# Crystals that contain indium: formation energy and minimum optical phonon frequency

All of the numbers in the following table come from calculations with PBEsol, run in CP2K. They give the formation energy and minimum optical phonon frequency of 14 crystals that contain indium.

| crystal | formation energy (eV/atom) | min. optical phonon at Γ (cm⁻¹) |
|---|---|---|
| InNi4Ge3 (Im-3m) | -0.0324 | -27 |
| GaIn2Sb2P (I-4m2) | -0.0925 | -72 |
| Al2GaInSb4 (P-42m) | -0.0921 | -115 |
| AlInSbP (R3m) | -0.1907 | 50 |
| In4SbAs2P (Pm) | -0.1330 | 32 |
| InAlSb2 (R3m) | -0.0634 | 37 |
| AlGaInSb3 (P3m1) | -0.0553 | 33 |
| LiIn (Fd-3m) | -0.3065 | 131 |
| InAgS2 (I-42d) | -0.4517 | 33 |
| CaIn2 (cubic Laves) | -0.4031 | 31 |
| Sr3InO (Pm-3m) | -1.3280 | 81 |
| AlInO3 (I4/mcm) | -2.1450 | -270 |
| GaInBi2O6 (P-6m2) | -1.3232 | 52 |
| AlInTe3 (P6_3/mmc) | -0.1567 | -85 |

If we sort the table by minimum optical phonon frequency, LiIn comes out on top with 131 cm⁻¹, and AlInO3 sits at the bottom with -270 cm⁻¹. For these crystals, the minimum optical phonon frequency varies without any clear link to the formation energy. The mean minimum optical phonon frequency is -58 cm⁻¹ for the 6 crystals that contain aluminium and 33 cm⁻¹ for the crystals that remain. Before moving on, check the sign of every phonon frequency in the table. A negative entry is the usual way of writing an imaginary frequency, and such a frequency means the structure is not stable in this form.